### Computed bulk modulus, shear modulus, maximum zone-centre phonon frequency without LO shift and mean nearest-neighbour distance for a set of crystals of space group C2/m

For 14 crystals of space group C2/m I computed the bulk modulus, shear modulus, maximum zone-centre phonon frequency without LO shift and mean nearest-neighbour distance with PBEsol in the unnamed code. The table gives the results.

| crystal | bulk modulus (GPa) | shear modulus (GPa) | max. phonon at Γ, no LO shift (cm⁻¹) | mean nearest-neighbour distance (Å) |
|---|---|---|---|---|
| TaNb3V2C6 | 318 | 212.13 | 725.6 | 2.136 |
| ZrHfTi4N6 | 284 | 181.97 | 584.4 | 2.141 |
| Sc6AlN7 | 216 | 161.62 | 666.9 | 2.184 |
| YSc5N6 | 202 | 154.89 | 645.4 | 2.212 |
| TaW6 | 307 | 146.84 | 217.1 | 2.727 |
| Mg3Zn2O5 | 168 | 96.45 | 556.6 | 2.106 |
| Zr2Ta2ReW | 205 | 77.99 | 255.7 | 2.818 |
| Sr4TiSnO8 | 128 | 66.18 | 788.5 | 2.105 |
| Ta2I | 114 | 58.30 | 179.3 | 2.728 |
| Ca2LaTaO6 | 139 | 52.30 | 762.4 | 2.096 |
| Co2NiCuSn4 | 125 | 51.82 | 251.3 | 2.538 |
| ZnSnO3 | 129 | 47.20 | 663.8 | 1.957 |
| TaAg5 | 141 | 46.00 | 180.8 | 2.787 |
| GaInS3 | 63 | 20.04 | 357.8 | 2.424 |

- Zr2Ta2ReW has the largest mean nearest-neighbour distance in the table (2.818 Å), and ZnSnO3 has the smallest mean nearest-neighbour distance (1.957 Å).
- Broadly, the mean nearest-neighbour distance falls as the maximum zone-centre phonon frequency without LO shift rises across the table, though not in every case.
- An exception to this tendency: Sc6AlN7 has a maximum zone-centre phonon frequency without LO shift of 666.9 cm⁻¹, above the 556.6 cm⁻¹ of Mg3Zn2O5, but its mean nearest-neighbour distance (2.184 Å) is larger than that of Mg3Zn2O5 (2.106 Å).